Below are 6 crystals of space group P-6m2 that contain selenium with their volume per atom, minimum optical phonon frequency, elastic constant C33 and elastic constant C13, as calculated using the unnamed plane-wave code with PBEsol.

| crystal | volume per atom (Å³) | min. optical phonon at Γ (cm⁻¹) | C33 (GPa) | C13 (GPa) |
|---|---|---|---|---|
| Nb4Se3S | 16.9 | 91.19 | 305.95 | 118.1 |
| Co2SeS | 12.9 | 89.91 | 256.19 | 133.3 |
| Ni2SeS | 13.8 | 93.85 | 211.95 | 112.3 |
| Cu2SeS | 15.3 | 88.38 | 146.26 | 95.7 |
| AlGaIn2Se6 | 24.3 | -119.57 | 119.44 | 36.3 |
| Mg2TeSe | 23.0 | 105.76 | 115.91 | 29.4 |

Crystals with a higher elastic constant C33 mostly have a higher elastic constant C13 as well, though not in every case. Against the tendency, Nb4Se3S shows a higher elastic constant C33 than Co2SeS (305.95 GPa vs. 256.19 GPa), while its elastic constant C13 is lower (118.1 GPa vs. 133.3 GPa). Imaginary phonon frequencies are reported in this table as negative values. A structure with one or more of them is not stable in this form.